### Band gaps in a set of crystals that contain hydrogen

For 11 crystals that contain hydrogen, the table gives the band gaps. These values come from calculations with G0W0@PBE, carried out in VASP. The geometry of each crystal comes from an earlier relaxation with PBEsol. The mean atomic mass is not a calculated result. It follows directly from the formula.

```
crystal   structure  band gap (eV)  mean atomic mass (u)
Li2NiH4      I4/mmm           1.39                    11
BaMgFeH6      F-43m           2.14                    25
KLaZnH6        P3m1           3.17                    28
Li2PtH4      I4/mmm           3.25                    30
MgAgHBr2       Pmmm           3.59                    59
Sr2OsH6       Fm-3m           3.87                    41
LiAlH4       I4_1/a           5.63                     6
K2MgH4       I4/mmm           5.80                    15
NaHO         P2_1/m           5.87                    13
NaHO           Pbcm           6.31                    13
K2PtH6        Fm-3m           6.43                    31
```

The largest band gap in the table belongs to K2PtH6, at 6.43 eV, and the smallest to Li2NiH4, at 1.39 eV. If we set the mean atomic mass against the band gap, no clear pattern emerges for these crystals.